The table below contains 20 films that contain rhodium, together with their mean nearest-neighbour distance and surface energy as calculated in VASP with PBEsol.

```
crystal,crystal structure,film,mean nearest-neighbour distance (Å),surface energy (J/m²)
RhMo(11-20),WC type,8.2 Å,2.60,3.029
RhW(100),Pmma,6.6 Å,2.64,2.926
NbRh(110),P4/mmm,8.0 Å,2.71,2.792
CoRh(001),C2/m,17.3 Å,2.50,2.737
PtRh(10-10),R-3m,4.7 Å,2.57,2.333
FeRh(110),CsCl type,4.2 Å,2.49,2.194
Al5CoNi2Rh2(100),C2/m,11.7 Å,2.43,2.031
NdRh2Si2(100),I4/mmm,4.1 Å,2.45,2.023
Al3Rh2Ir(001),C2/m,19.0 Å,2.54,2.006
TiAlCoRh(110),P4mm,6.4 Å,2.47,1.959
RhGe(001),Pnma,6.5 Å,2.44,1.789
NiRhAs(100),P4/nmm,7.1 Å,2.35,1.762
Al9Rh2(001),P2_1/c,8.6 Å,2.47,1.734
Al4CuRh(100),I422,9.0 Å,2.48,1.703
CeRh2P2(100),P4/nmm,4.1 Å,2.43,1.478
YRh(110),CsCl type,9.6 Å,2.83,1.418
BaRh2As2(101),I4/mmm,3.8 Å,2.54,1.105
Rh3Te2(100),Cmcm,5.5 Å,2.58,1.059
RhPb2(101),I4/mcm,4.4 Å,2.74,0.770
Al3Rh(111),Cu3Au type,17.7 Å,2.63,0.761
```

Knowing the mean nearest-neighbour distance of a crystal in this table gives no clear indication of its surface energy. The mean nearest-neighbour distance is largest for YRh(110), at 2.83 Å, and smallest for NiRhAs(100), at 2.35 Å.